This table contains calculated values of the change in volume per atom, distance to the site's neighbours and substitution energy for 12 point defects in crystals that contain tellurium. The calculations were made with PET-OMat-S in UPET.

\begin{tabular}{lrrrrr}
\hline
crystal & crystal structure & defect & change in volume (\%) & mean distance to neighbours (Å) & substitution energy (eV) \\
\hline
AlAgTe2 & Pm & Cd-doped, cell of 32 atoms & 0.76 & 2.97 & -0.4 \\
Ag4TeSe5 & I4/m & Cl-doped, cell of 30 atoms & 0.68 & 2.88 & -1.1 \\
CdHg4TeSe4 & Imm2 & Tl-doped, cell of 30 atoms & 1.07 & 2.79 & 0.0 \\
MgCd2Hg2Te5 & I-4m2 & Bi-doped, cell of 30 atoms & 0.70 & 2.86 & 1.0 \\
Zn3Cd3TeS5 & P3m1 & Cu-doped, cell of 36 atoms & -0.50 & 2.40 & 1.5 \\
Hf2TeS3 & Ima2 & Cr-doped, cell of 24 atoms & -2.84 & 2.46 & 2.7 \\
NiTe & NiAs type & Cu-doped, +0.5\% biaxial strain in the (0001) plane, cell of 32 atoms & 0.45 & 2.70 & 0.4 \\
Mo3Te4 & R-3 & Ti-doped, cell of 28 atoms & 0.77 & 2.89 & -0.5 \\
CdTe & wurtzite & Hg-doped, cell of 36 atoms & 0.09 & 2.88 & 0.6 \\
MgMn2Te3 & P-3m1 & Cu-doped, cell of 36 atoms & -1.13 & 2.91 & 0.2 \\
ScTaGe2Te2 & P4mm & Ga-doped, cell of 24 atoms & -0.15 & 2.78 & 0.1 \\
Pb2TeS & R-3m & Se-doped, cell of 28 atoms & 0.81 & 3.11 & -0.1 \\
\hline
\end{tabular}

The change in volume per atom ranges from -2.84 % for Cr-doped Hf2TeS3 to 1.07 % for Tl-doped CdHg4TeSe4. Where the substitution energy is higher, the change in volume per atom is usually smaller. An exception is Tl-doped CdHg4TeSe4: its substitution energy is higher than that of Cl-doped Ag4TeSe5 (0.0 eV against -1.1 eV), yet its change in volume per atom is larger (1.07 % against 0.68 %). For the 3 crystals that contain sulfur, the change in volume per atom averages -0.84 %. The remaining crystals average 0.36 %.